**Crystals of space group Cm and their density and mean nearest-neighbour distance**

Listed below are 11 crystals of space group Cm together with their density and mean nearest-neighbour distance. These values were obtained from calculations with CHGNet 0.3.0 performed in the chgnet package. Values of the mean atomic mass were taken from the chemical formula and did not come from the calculations.

| crystal | density (g/cm³) | mean atomic mass (u) | mean nearest-neighbour distance (Å) |
|---|---|---|---|
| Ti3CrCN3 | 5.49 | 31.20 | 2.0781 |
| AlGa7N8 | 5.63 | 39.19 | 1.9480 |
| AlGa2P3 | 3.44 | 43.23 | 2.3793 |
| Ga3InN4 | 6.21 | 47.50 | 1.9869 |
| Ti3SeS2 | 5.04 | 47.78 | 2.4661 |
| Zn2CdO3 | 5.83 | 48.53 | 2.0329 |
| AlB4SbAs4 | 4.91 | 49.17 | 2.1420 |
| Si3Ge4Sn | 4.31 | 61.69 | 2.4556 |
| Na3Y3Se5S | 4.12 | 63.55 | 2.8769 |
| MgCd5S6 | 4.20 | 64.89 | 2.5316 |
| Ta3SbN4O4 | 7.80 | 65.39 | 1.9545 |

The density was highest for Ta3SbN4O4, at 7.80 g/cm³, and lowest for AlGa2P3, at 3.44 g/cm³. A tendency was apparent for the density to be lower in crystals whose mean nearest-neighbour distance was larger. A comparison of Ga3InN4 and AlGa7N8 gave a contrary result: Ga3InN4 had a larger mean nearest-neighbour distance (1.9869 Å, against 1.9480 Å for AlGa7N8), but its density was higher (6.21 g/cm³, against 5.63 g/cm³). The crystals AlGa7N8 and Ta3SbN4O4 had nearly the same mean nearest-neighbour distance (1.9480 Å and 1.9545 Å) but clearly different values of density (5.63 g/cm³ and 7.80 g/cm³).